Crystals of space group Pm-3m: density and mean nearest-neighbour distance

For 8 crystals of space group Pm-3m I ran PBEsol calculations in the unnamed code. The table gives the resulting density and mean nearest-neighbour distance. The mean atomic mass follows from the formula alone.

```
crystal   density (g/cm³)  mean nearest-neighbour distance (Å)  mean atomic mass (u)
Mg3VO4              4.145                               2.1110                 23.48
NiPd3Si8            5.503                               2.3945                 50.22
HfTi3N4             7.911                               2.1488                 47.26
Pb4Te3Se            8.316                               3.1818                161.32
Cd8Cu3Pt            8.936                               2.6782                107.08
ScRh3B              8.973                               2.2040                 72.90
YRh3B               9.491                               2.2468                 81.69
LaRh3B             10.102                               2.2869                 91.69
```

Where the mean atomic mass is higher, the mean nearest-neighbour distance is mostly larger as well. One exception: YRh3B has a higher mean atomic mass than NiPd3Si8, 81.69 u against 50.22 u, but its mean nearest-neighbour distance is smaller, 2.2468 Å against 2.3945 Å. The mean nearest-neighbour distance increases steadily along ScRh3B 2.2040 Å, YRh3B 2.2468 Å, LaRh3B 2.2869 Å, where only one element changes, down its group.